**Table of densities of states near the Fermi level for crystals of space group R3m**

The table below lists densities of states near the Fermi level for 10 crystals of space group R3m, calculated with WC in SIESTA. The crystal structures had been relaxed with PBEsol before these calculations. The mean atomic mass is not a calculated result. It follows directly from the formula.

| crystal | mean atomic mass (u) | DOS within 0.2 eV of the Fermi level (states/eV per atom) |
|---|---|---|
| GeSn2C | 81 | 0.182 |
| AlAuHgO4 | 70 | 0.312 |
| GaInAsN | 68 | 0.101 |
| TiWCO | 65 | 0.243 |
| CoNi2Cu | 60 | 1.014 |
| AlCdAuO4 | 57 | 0.274 |
| InBAsN | 54 | 0.031 |
| ZnAlAuO4 | 50 | 0.307 |
| TaSi4C5 | 35 | 0.273 |
| InB4N5 | 23 | 0.198 |

Across these crystals, the density of states near the Fermi level does not follow the mean atomic mass in any obvious way.